**Point defects in crystals that contain aluminium: distance to the site's neighbours, maximum gap near the Fermi level and substitution energy**

What follows is a table of 17 point defects in crystals that contain aluminium together with their distance to the site's neighbours, maximum gap near the Fermi level and substitution energy. The values are not measured but calculated, using PBEsol as implemented in the unnamed plane-wave code.

\begin{tabular}{lrrrrr}
\hline
crystal & crystal structure & defect & mean distance to neighbours (Å) & max. gap near the Fermi level (eV) & substitution energy (eV) \\
\hline
ScAl3O6 & R3 & F-doped, cell of 40 atoms & 2.138 & 5.0 & 2.745 \\
Al3GaO6 & R3 & Zn-doped, cell of 40 atoms & 2.059 & 4.6 & 3.072 \\
Al2O3 & R3m & Zn-doped, cell of 35 atoms & 2.108 & 3.9 & 5.381 \\
AlN & wurtzite & Ga-doped, +2.4\% biaxial strain in the (0001) plane, cell of 72 atoms & 1.964 & 3.5 & 1.763 \\
MgAl2O4 & Cmcm & Se-doped, cell of 70 atoms & 2.269 & 3.2 & 7.742 \\
AlGaO3 & R-3 & Hg-doped, cell of 40 atoms & 2.226 & 2.9 & 6.340 \\
GaAlN2 & Cm & Ge-doped, cell of 36 atoms & 1.908 & 2.7 & 2.593 \\
ScAl2N3 & P6\_3mc & Hg-doped, cell of 36 atoms & 2.199 & 2.6 & 6.713 \\
AlAsN2O & Cc & Sn-doped, cell of 30 atoms & 2.117 & 2.1 & 5.114 \\
Al3Ga2InP6 & Cm & Zn-doped, cell of 36 atoms & 2.348 & 1.3 & 1.090 \\
AlAs & zinc blende & Bi-doped, cell of 54 atoms & 2.641 & 1.2 & 1.539 \\
Al8SbAs7 & C2 & Sn-doped, cell of 32 atoms & 2.698 & 1.1 & 1.484 \\
AlAgTe2 & I-42d & Ga-doped, cell of 32 atoms & 2.637 & 0.9 & 0.293 \\
Al4C3 & R-3m & Sb-doped, cell of 63 atoms & 2.450 & 0.7 & 5.638 \\
Ti2AlPt2P & R3m & Au-doped, cell of 24 atoms & 2.615 & 0.7 & 2.246 \\
Sc2Al2InN5 & R3m & Pb-doped, cell of 40 atoms & 2.316 & 0.5 & 2.657 \\
Al2InP3 & P3m1 & Pb-doped, −2.4\% biaxial strain in the (0001) plane, cell of 24 atoms & 2.621 & 0.3 & 1.629 \\
\hline
\end{tabular}

The distance to the site's neighbours broadly moves against the maximum gap near the Fermi level, so that crystals whose maximum gap near the Fermi level is larger tend to have a distance to the site's neighbours that is smaller. A departure from this tendency is seen for F-doped ScAl3O6 and Ge-doped GaAlN2. Of the two, F-doped ScAl3O6 has the larger maximum gap near the Fermi level, 5.0 eV compared with 2.7 eV, whereas its distance to the site's neighbours, 2.138 Å, is larger than the 1.908 Å of Ge-doped GaAlN2.

Among the 5 crystals that contain nitrogen, the distance to the site's neighbours is 2.101 Å on average, while the remaining crystals give a mean of 2.401 Å. The largest distance to the site's neighbours in the table belongs to Sn-doped Al8SbAs7 and the smallest to Ge-doped GaAlN2, the two values being 2.698 Å and 1.908 Å.

The defect energies assume neutral defects and atoms exchanged with the pure elements.